This table holds net spin moment per atom and degree of spin polarisation near the Fermi level for 10 crystals of three elements. The values come from r2SCAN calculations run in GPAW. The geometries were taken from an earlier relaxation with PBE.

```
crystal     structure  net moment per atom (μB)  degree of spin polarisation (%)
TiFeP    half-Heusler                       0.3                               87
Co4AgRh           P-6                       1.4                               61
Cr2CN           P-3m1                       0.9                               54
Fe2SiGe          P2_1                       0.7                               51
CaMnSi         P4/nmm                       0.8                               46
TiCrTe2         P-3m1                       1.2                               41
NiMoSi   half-Heusler                       0.6                               37
RuBC            P-6m2                       0.5                               29
CoMoGe          P-62m                       0.6                               26
LiFeAs         P4/nmm                       0.7                                7
```

No crystal here exceeds the degree of spin polarisation near the Fermi level of TiFeP, which is 87 %, and none falls below that of LiFeAs, which is 7 %. The degrees of spin polarisation near the Fermi level do not follow the net spin moments per atom in any recognisable pattern.